Surface energy and mean nearest-neighbour distance of films that contain oxygen

Here we list 9 films that contain oxygen together with their surface energy and mean nearest-neighbour distance. The values are results of SevenNet-l3i5 calculations that we run in SevenNet.

```
crystal         crystal structure    film  surface energy (J/m²)  mean nearest-neighbour distance (Å)
Ce2ZrO6(10-10)              P-3m1   6.6 Å                  1.030                                 2.13
Mg3ZnO4(010)                 C2/m   6.0 Å                  1.777                                 2.01
SrTiO3(100)                I4/mcm  11.1 Å                  0.901                                 2.00
ZrTiO4(100)                  C2/m  15.4 Å                  1.038                                 1.98
TaGaO4(001)                  P2/c   7.4 Å                  1.333                                 1.92
VSnO4(100)                   Cmmm   6.5 Å                  0.788                                 1.91
LiNbO3(11-20)                 R3c  10.3 Å                  0.905                                 1.90
Li2GeO3(100)               Cmc2_1   4.8 Å                  0.574                                 1.81
AlGaO3(001)                  C2/m   5.6 Å                  0.781                                 1.79
```

Crystals with a higher surface energy mostly have a larger mean nearest-neighbour distance as well. Compare TaGaO4(001) with Ce2ZrO6(10-10): TaGaO4(001) has the higher surface energy, 1.333 J/m² against 1.030 J/m², while its mean nearest-neighbour distance of 1.92 Å is smaller than the 2.13 Å of Ce2ZrO6(10-10). At the top of the range for mean nearest-neighbour distance stands Ce2ZrO6(10-10) with 2.13 Å. At the bottom stands AlGaO3(001) with 1.79 Å.